## Crystals of space group Cmmm: formation energy and net spin moment per atom

Calculations with PBE in Quantum ESPRESSO provided the formation energy and net spin moment per atom of 9 crystals of space group Cmmm, which are summarized in the table below.

| crystal | formation energy (eV/atom) | net moment per atom (μB) |
|---|---|---|
| Fe5Co3Ni2 | -0.0115 | 2.0 |
| Fe5Ni3 | -0.0106 | 1.9 |
| TaNb2VS8 | -0.8715 | 0.1 |
| Fe3Co2Pt | -0.0576 | 2.1 |
| HfVO4 | -2.8329 | 0.2 |
| Fe3Co2Pd | 0.0171 | 2.1 |
| TiTa2NbO8 | -2.6896 | 0.1 |
| Fe3Co2Ni | -0.0211 | 2.1 |
| NbMnO4 | -2.2313 | 0.7 |

Crystals that contain iron, of which there are 5, show a mean net spin moment per atom of 2.0 μB, while the other crystals average 0.3 μB. The formation energy and the net spin moment per atom tend to rise together: a higher formation energy usually comes with a larger net spin moment per atom. Not every pair follows the rule. For Fe5Ni3 the formation energy is -0.0106 eV/atom and for Fe3Co2Pt it is -0.0576 eV/atom, yet the net spin moment per atom of Fe5Ni3 (1.9 μB) is smaller than that of Fe3Co2Pt (2.1 μB).